The table lists the mean nearest-neighbour distance and density of 12 crystals that contain nitrogen, all calculated with PBE in VASP.

| crystal | structure | mean nearest-neighbour distance (Å) | density (g/cm³) |
|---|---|---|---|
| ZrCrMoN3 | P3m1 | 2.14 | 7.49 |
| NbMoN2 | Pmm2 | 2.21 | 8.54 |
| TaW3N4 | P-3m1 | 2.18 | 15.68 |
| ZrTi2VC2N2 | P2/m | 2.14 | 5.85 |
| Zr4Cr2C3N3 | P4mm | 2.13 | 6.51 |
| NbMoN2 | Pnnm | 2.20 | 8.59 |
| BeSiN2 | Pna2_1 | 1.75 | 3.19 |
| VCr2N3 | R32 | 2.03 | 6.61 |
| HfCd2SiN4 | Pc | 1.96 | 7.23 |
| HfVN2 | Pmmn | 2.14 | 10.51 |
| Nb5MoN6 | Cmmm | 2.18 | 8.34 |
| AlMoN2 | P6_3/mmc | 2.10 | 6.59 |

Among these crystals, BeSiN2 has the lowest density, 3.19 g/cm³, and TaW3N4 the highest, 15.68 g/cm³. Crystals with a larger mean nearest-neighbour distance tend to have a higher density as well. Not every pair fits, however. Compared with HfCd2SiN4, ZrTi2VC2N2 has the larger mean nearest-neighbour distance, 2.14 Å against 1.96 Å, and still its density of 5.85 g/cm³ is lower than the 7.23 g/cm³ of HfCd2SiN4.